**Crystals of the CsCl type: shear modulus and lattice parameter a**

The table lists the shear modulus and lattice parameter a of 11 crystals of the CsCl type. All values were calculated with optB88-vdW in CP2K.

| crystal | shear modulus (GPa) | a (Å) |
|---|---|---|
| AlRu | 103.0 | 3.00 |
| InNi | 35.9 | 3.16 |
| WMo | 132.7 | 3.17 |
| HfRu | 96.5 | 3.24 |
| ScPt | 43.3 | 3.29 |
| ZrZn | 39.0 | 3.35 |
| CdAg | 14.3 | 3.41 |
| ScAg | 31.4 | 3.43 |
| YZn | 32.4 | 3.57 |
| YAl | 32.5 | 3.61 |
| YCd | 27.0 | 3.75 |

Crystals with a higher shear modulus tend to have a smaller lattice parameter a. Compare YAl with CdAg. With 32.5 GPa against 14.3 GPa, YAl has the higher shear modulus. Its lattice parameter a, however, is larger, at 3.61 Å against 3.41 Å. The shear modulus ranges from 14.3 GPa for CdAg to 132.7 GPa for WMo.